### Computed values: ionisation energy and minimum direct gap of films with (10-10) faces

Here are 13 films with (10-10) faces. For each one the table gives the ionisation energy and minimum direct gap. These are calculated values, from PBE runs in SIESTA 5.4.2. Structural relaxation was done first, with PBEsol, not with the method used for the values here.

| crystal | crystal structure | film | ionisation energy (eV) | minimum direct gap (eV) |
|---|---|---|---|---|
| Sc2GaN3(10-10) | P-3m1 | 8.1 Å | 3.981 | 0.936 |
| CuH(10-10) | wurtzite | 12.2 Å | 4.402 | 1.132 |
| SiGe(10-10) | wurtzite | 10.2 Å, H-capped | 4.413 | 0.922 |
| GaAs(10-10) | wurtzite | 13.9 Å | 4.809 | 0.961 |
| Al6SbAs5(10-10) | P31m | 18.3 Å | 5.000 | 1.466 |
| InN(10-10) | wurtzite | 6.1 Å | 5.068 | 0.787 |
| AlAs(10-10) | wurtzite | 17.4 Å | 5.198 | 1.748 |
| AlN(10-10) | – | 8 Å, Al at the surface | 5.540 | 2.716 |
| ScAl2Ga3N6(10-10) | P31m | 14.5 Å | 5.855 | 2.413 |
| MgTe(10-10) | wurtzite | 7.9 Å | 5.872 | 2.685 |
| GaInO3(10-10) | P6_3/mmc | 11.5 Å | 5.903 | 1.190 |
| ScGa2InO6(10-10) | P-3m1 | 8.6 Å | 6.262 | 1.936 |
| Al2BN3(10-10) | – | 8 Å, B at the surface | 6.446 | 3.384 |

Compare the ionisation energy with the minimum direct gap. In most cases the crystal whose ionisation energy is higher also has the larger minimum direct gap. InN(10-10) and CuH(10-10) break the pattern. With 5.068 eV against 4.402 eV, InN(10-10) has the higher ionisation energy. Its minimum direct gap of 0.787 eV is smaller than the 1.132 eV of CuH(10-10). The same happens with GaInO3(10-10) and AlN(10-10). Of the two, GaInO3(10-10) has the higher ionisation energy: 5.903 eV as against 5.540 eV. But the minimum direct gap of GaInO3(10-10) is smaller than that of AlN(10-10), at 1.190 eV as against 2.716 eV.